For 7 crystals that contain copper, net spin moments per atom were computed at the AM05 level with Quantum ESPRESSO 7.5, as listed below. Structures were relaxed beforehand with PBE. The mean atomic mass is not a calculated result. It follows from the formula.

\begin{tabular}{lrrr}
\hline
crystal & structure & mean atomic mass (u) & net moment per atom (μB) \\
\hline
Sr2CuWO6 & I4/m & 51.86 & 0.07 \\
Co3Cu & R-3m & 60.09 & 1.25 \\
Co3Cu2 & P3m1 & 60.78 & 1.00 \\
Ni2Cu3Ir & P3m1 & 83.37 & 0.21 \\
LaMnCu & Imma & 85.80 & 0.94 \\
NiCu3PtIr & P3m1 & 106.11 & 0.17 \\
Cu3Pt2Ir & P3m1 & 128.84 & 0.08 \\
\hline
\end{tabular}

Of all entries, Co3Cu reaches the largest net spin moment per atom (1.25 μB), while Sr2CuWO6 has the smallest (0.07 μB). Net spin moment per atom and mean atomic mass look unrelated across these entries. 3 entries contain iridium. Their net spin moment per atom averages 0.15 μB, compared with 0.81 μB for the others.